The formation energy and Debye temperature reported here for 16 crystals that contain selenium are calculated values. I obtained them with MACE-MPA-0, as implemented in MACE 0.3.16, and list them in the table.

```
crystal,formation energy (eV/atom),elastic Debye temperature (K)
Mg7Se6S (Imm2),-1.28,278.09
In2SeS (P4/nmm),-0.41,189.06
K2FeCoSe4 (C2),-0.63,150.72
CsSe2O6 (Fd-3m),-0.82,494.35
CdPb3Te2Se2 (Cm),-0.46,151.54
SrZrSeO2 (P4/mmm),-2.59,395.22
CaMg5Se6 (Cm),-1.34,241.18
Hg6TeSe3S2 (P3m1),-0.17,143.18
GaInAg2TeSe3 (P1),-0.42,170.18
Mg8TeSe3S4 (P3m1),-1.27,276.86
PdSe2 (Pa-3),-0.28,226.89
Na5InSe2S2 (P2_1),-1.02,201.94
Zn6Cd6TeSe2S9 (P31m),-0.67,238.17
GaCd2CuSe4 (Cm),-0.51,190.80
ZrHfTiSe6 (P3m1),-0.98,288.33
Li5TaSe5 (C2/m),-1.01,231.20
```

At -0.17 eV/atom, the formation energy of Hg6TeSe3S2 is the highest in the table. The lowest formation energy, -2.59 eV/atom, belongs to SrZrSeO2. On the whole, the Debye temperature falls as the formation energy rises: where the formation energy is higher, the Debye temperature is mostly lower.

I find a departure from this tendency in CsSe2O6 and CaMg5Se6. The formation energy is -0.82 eV/atom for CsSe2O6 and -1.34 eV/atom for CaMg5Se6, so it is higher for CsSe2O6, yet the Debye temperature of CsSe2O6, 494.35 K, is higher than the 241.18 K of CaMg5Se6. The mean formation energy is -1.30 eV/atom among the 3 crystals that contain magnesium and -0.77 eV/atom among those that do not.